Here are degrees of spin polarisation near the Fermi level for 8 crystals that contain iron. None of these are measured. They were calculated with rVV10 in VASP. Unlike the other columns, the mean atomic mass is not computed. The formula gives it.

```
crystal	degree of spin polarisation (%)	mean atomic mass (u)
MnFePBr (Pmm2)	43.3	55
FeCoNi2B2 (Fmm2)	37.9	42
FeCo2 (P-3m1)	58.6	58
TaFeSe2S2 (P-6m2)	14.1	76
FePd2 (P-3m1)	65.5	90
Fe2P2Se3S3 (Cm)	23.4	51
TaFePb2O6 (Pmm2)	54.1	75
FeTe (P4/nmm)	28.6	92
```

There is no clear link between degree of spin polarisation near the Fermi level and mean atomic mass in these data. FePd2 has the highest degree of spin polarisation near the Fermi level, at 65.5 %. TaFeSe2S2 has the lowest, at 14.1 %. These results say nothing about whether each crystal can be made. Some of them exist only on paper.